This table holds minimum direct gap, shear modulus and effective hole mass for 6 crystals that contain silicon. The calculations used r2SCAN+D3(BJ) as implemented in VASP.

| crystal | structure | minimum direct gap (eV) | shear modulus (GPa) | hole mass (mₑ) |
|---|---|---|---|---|
| MgSiAs2 | I-42d | 1.48 | 32.3 | 0.263 |
| SiS2 | CdI2 type | 2.35 | 34.2 | 0.497 |
| AlSiPS | P3m1 | 2.32 | 23.7 | 0.552 |
| Si3GeS8 | I-42m | 1.83 | 21.9 | 0.917 |
| SiS2 | P4_2/nmc | 2.34 | 23.0 | 0.974 |
| SiS2 | Ibam | 3.51 | 8.3 | 1.559 |

Across the table, the shear modulus ranges from 8.3 GPa for SiS2 (Ibam) to 34.2 GPa for SiS2 (CdI2 type). A higher shear modulus tends to go with a smaller effective hole mass. SiS2 (CdI2 type) is an exception. Its shear modulus is higher than that of MgSiAs2 (34.2 GPa against 32.3 GPa), but its effective hole mass is larger (0.497 mₑ against 0.263 mₑ).